Calculations with PBE in VASP 6.6.1 gave the density and volume per atom of 9 crystals that contain germanium. The table below shows the results. The mean atomic mass was not computed in the calculations. It is derived from the formula.

```
crystal	structure	density (g/cm³)	mean atomic mass (u)	volume per atom (Å³)
PdPtGe2	Pmc2_1	11.1	111.7	16.75
SiGe4Sn	Imm2	4.8	72.9	25.43
ZnAl2GeC	P3m1	3.9	40.8	17.24
Ca9Ge2SnO3	P-3m1	3.4	44.8	21.82
SiGe8C	Imm2	4.9	62.1	20.89
CaAgGe	P-62m	5.6	73.5	21.94
SiGe8Sn	Cm	4.9	72.8	24.82
TiGe	NiAs type	5.5	60.2	18.06
Ti2Pd2SiGe	Pmn2_1	7.4	68.2	15.37
```

PdPtGe2 has the highest density in the table (11.1 g/cm³). The lowest belongs to Ca9Ge2SnO3 (3.4 g/cm³). The mean atomic mass and the density tend to rise together. A higher mean atomic mass usually goes with a higher density. SiGe4Sn goes against this tendency when set beside TiGe. Its mean atomic mass is higher (72.9 u against 60.2 u). Its density is lower (4.8 g/cm³ against 5.5 g/cm³). The lower density of SiGe4Sn compared with TiGe comes from the space its atoms occupy. The volume per atom is 25.43 Å³ for SiGe4Sn and 18.06 Å³ for TiGe. This outweighs the heavier atoms of SiGe4Sn. The mean density is 4.4 g/cm³ for the 3 crystals that contain tin. It is 6.4 g/cm³ for the rest.